Nitrogen-doped crystals with their calculated distance to the site's neighbours and substitution energy

For each of 8 nitrogen-doped crystals, the table shows the distance to the site's neighbours and substitution energy. These figures were computed with MACE-MPA-0, using MACE 0.3.16.

| crystal | crystal structure | defect | mean distance to neighbours (Å) | substitution energy (eV) |
|---|---|---|---|---|
| SiC | wurtzite | N-doped, cell of 36 atoms | 1.9483 | -1.0 |
| Ta2O5 | Pbam | N-doped, cell of 28 atoms | 1.9466 | 4.9 |
| InP | rock salt | N-doped, cell of 32 atoms | 2.6493 | 1.2 |
| C | diamond | N-doped, cell of 54 atoms | 1.5860 | 1.2 |
| Bi2SO2 | I4/mmm | N-doped, cell of 25 atoms | 2.2644 | 4.0 |
| VB2 | P6/mmm | N-doped, cell of 24 atoms | 1.6972 | 1.8 |
| ZrO2 | P4_2/nmc | N-doped, cell of 24 atoms | 2.1054 | 4.9 |
| VC | rock salt | N-doped, cell of 32 atoms | 2.1362 | -1.2 |

The distance to the site's neighbours does not follow the substitution energy in any consistent way here. N-doped InP has the largest distance to the site's neighbours in the table, 2.6493 Å. The smallest distance to the site's neighbours belongs to N-doped C, at 1.5860 Å. These energies are for neutral defects. The pure elements serve as the source and sink of atoms.